### Computed density and mean nearest-neighbour distance for crystals of space group I4/mmm

Table 1 lists the density and mean nearest-neighbour distance of 16 crystals of space group I4/mmm, calculated at the PBEsol level with Quantum ESPRESSO.

| crystal | density (g/cm³) | mean nearest-neighbour distance (Å) |
|---|---|---|
| Mn4Pt5 | 15.399 | 2.6871 |
| GaRu3 | 11.494 | 2.6183 |
| ZnPb2N2 | 9.487 | 2.0094 |
| Ni | 9.280 | 2.4009 |
| La2AuO4 | 8.473 | 2.2576 |
| Hf4Sb4C | 7.687 | 2.6144 |
| Hf4As4C | 7.500 | 2.4852 |
| Zr2Cu | 7.289 | 2.8197 |
| Ag5I4F | 6.791 | 2.6517 |
| Ba2PtF6 | 6.782 | 2.3237 |
| Hf4P4C | 6.729 | 2.4257 |
| Ti4NbN5 | 6.152 | 2.0882 |
| SnH2 | 5.541 | 2.2735 |
| CrH2 | 5.291 | 1.7658 |
| ZnCd2Br4F2 | 4.092 | 2.3209 |
| Ca2As | 3.265 | 2.9751 |

Within this set, the mean nearest-neighbour distance shows no evident dependence on the density.